Computed volume per atom and density for crystals that contain niobium

The table below holds the volume per atom and density of 10 crystals that contain niobium, obtained from MS-PBEl calculations performed in VASP. The mean atomic mass requires no calculation, as the formula determines it.

| crystal | structure | volume per atom (Å³) | density (g/cm³) | mean atomic mass (u) |
|---|---|---|---|---|
| ScNbO4 | Cmmm | 12.14 | 4.60 | 33.64 |
| NbB | rock salt | 12.18 | 7.07 | 51.86 |
| TaNbSi2C4 | P3m1 | 12.33 | 6.36 | 47.26 |
| Nb2MoO8 | Cmm2 | 14.33 | 4.32 | 37.25 |
| NbS | NiAs type | 15.46 | 6.71 | 62.48 |
| NbS | I4_1md | 15.48 | 6.70 | 62.48 |
| NbS | WC type | 15.49 | 6.70 | 62.48 |
| Nb2SeS | Pmm2 | 16.63 | 7.41 | 74.21 |
| NbAu2 | P6/mmm | 16.86 | 15.98 | 162.28 |
| NbSe | WC type | 17.59 | 8.11 | 85.94 |

With 17.59 Å³, NbSe shows the largest volume per atom. ScNbO4 shows the smallest, with 12.14 Å³. Crystals with a larger volume per atom tend to have a higher mean atomic mass as well. Compared with NbB, Nb2MoO8 has a larger volume per atom, 14.33 Å³ against 12.18 Å³, and nevertheless a lower mean atomic mass, 37.25 u against 51.86 u.